### Degree of spin polarisation near the Fermi level and density of states near the Fermi level of crystals that contain titanium

Take 12 crystals that contain titanium. Their degree of spin polarisation near the Fermi level and density of states near the Fermi level were worked out with rSCAN in VASP 6.6.1, and that is what the table shows. The starting point is a set of structures relaxed with PBE, a different method from the one behind these results. Keep in mind that the mean atomic mass is fixed by the formula and isn't calculated.

| crystal | structure | degree of spin polarisation (%) | mean atomic mass (u) | DOS within 0.2 eV of the Fermi level (states/eV per atom) |
|---|---|---|---|---|
| TiTaNi4 | F-43m | 42 | 77 | 1.1 |
| Zr2TiAl | Heusler | 30 | 64 | 0.7 |
| TiAlCoAg | P4mm | 41 | 60 | 0.7 |
| LaTi2BiO6 | P4/mmm | 48 | 54 | 0.5 |
| YTiO3 | P6_3/mmc | 60 | 37 | 0.5 |
| TiTaO4 | Cmmm | 76 | 49 | 0.5 |
| TiAlCoNi | P4mm | 38 | 48 | 0.4 |
| LaTiO3 | P3m1 | 100 | 47 | 0.4 |
| Sr2TiMoO6 | I4/m | 51 | 42 | 0.3 |
| Ca2TiMoO6 | I4/m | 79 | 32 | 0.3 |
| Ba2TiVO6 | P4/mmm | 100 | 47 | 0.2 |
| Ba2TiRuO6 | P4/mmm | 81 | 52 | 0.1 |

The 8 crystals that contain oxygen have a mean degree of spin polarisation near the Fermi level of 74 %, while the others average 38 %. If you sort by density of states near the Fermi level, the degrees of spin polarisation near the Fermi level tend to drop as you go, so a higher density of states near the Fermi level mostly goes with a lower degree of spin polarisation near the Fermi level. Compare LaTi2BiO6 with TiAlCoNi. The density of states near the Fermi level is higher for LaTi2BiO6 (0.5 states/eV per atom against 0.4 states/eV per atom), but the degree of spin polarisation near the Fermi level of LaTi2BiO6 is higher (48 % against 38 %). Another exception shows up when you put TiTaO4 next to Sr2TiMoO6. The density of states near the Fermi level of TiTaO4 is higher, 0.5 states/eV per atom to 0.3 states/eV per atom, while its degree of spin polarisation near the Fermi level is higher, 76 % to 51 %.

Whether all of these crystals can be made is not something this kind of calculation shows, and some of them exist only on paper.